The table covers 12 crystals of space group Pmm2 that contain phosphorus. Their lattice parameter a, density, maximum zone-centre phonon frequency without LO shift and lattice thermal conductivity at 300 K were obtained from calculations with r2SCAN in the unnamed plane-wave code.

<table>
<tr><th>crystal</th><th>a (Å)</th><th>density (g/cm³)</th><th>max. phonon at Γ, no LO shift (cm⁻¹)</th><th>lattice thermal conductivity at 300 K (W/(m K))</th></tr>
<tr><td>GaIn5BiP5</td><td>4.2069</td><td>5.243</td><td>330</td><td>5.9</td></tr>
<tr><td>In6Sb5P</td><td>4.5574</td><td>5.487</td><td>295</td><td>9.6</td></tr>
<tr><td>GaIn5SbP5</td><td>4.1928</td><td>4.865</td><td>335</td><td>13.9</td></tr>
<tr><td>Ga6Sb5P</td><td>4.2610</td><td>5.377</td><td>338</td><td>17.7</td></tr>
<tr><td>GaIn5AsP5</td><td>4.1401</td><td>4.794</td><td>343</td><td>24.2</td></tr>
<tr><td>Al3BAsP3</td><td>3.7109</td><td>2.875</td><td>630</td><td>27.2</td></tr>
<tr><td>Al6Sb5P</td><td>4.2829</td><td>3.994</td><td>402</td><td>28.7</td></tr>
<tr><td>Ga2In2AsP3</td><td>4.0456</td><td>4.738</td><td>354</td><td>29.4</td></tr>
<tr><td>Al3InP4</td><td>3.9423</td><td>3.056</td><td>443</td><td>32.1</td></tr>
<tr><td>Al3InAsP3</td><td>3.9804</td><td>3.381</td><td>449</td><td>32.6</td></tr>
<tr><td>GaIn3P4</td><td>4.0892</td><td>4.598</td><td>353</td><td>40.9</td></tr>
<tr><td>Al3GaAsP3</td><td>3.9057</td><td>3.142</td><td>464</td><td>46.9</td></tr>
</table>

The highest maximum zone-centre phonon frequency without LO shift belongs to Al3BAsP3 and the lowest maximum zone-centre phonon frequency without LO shift to In6Sb5P. Crystals with a higher maximum zone-centre phonon frequency without LO shift tend to have a lower density.

The trend does not hold for Ga6Sb5P compared with GaIn5BiP5. With a maximum zone-centre phonon frequency without LO shift of 338 cm⁻¹ against 330 cm⁻¹, Ga6Sb5P still has the higher density, 5.377 g/cm³ against 5.243 g/cm³. In the series GaIn5AsP5 343 cm⁻¹, GaIn5SbP5 335 cm⁻¹, GaIn5BiP5 330 cm⁻¹, one element moves down its group, and the maximum zone-centre phonon frequency without LO shift falls at each step. Averaged over the 5 crystals that contain aluminium, the maximum zone-centre phonon frequency without LO shift is 478 cm⁻¹, against 335 cm⁻¹ for the rest.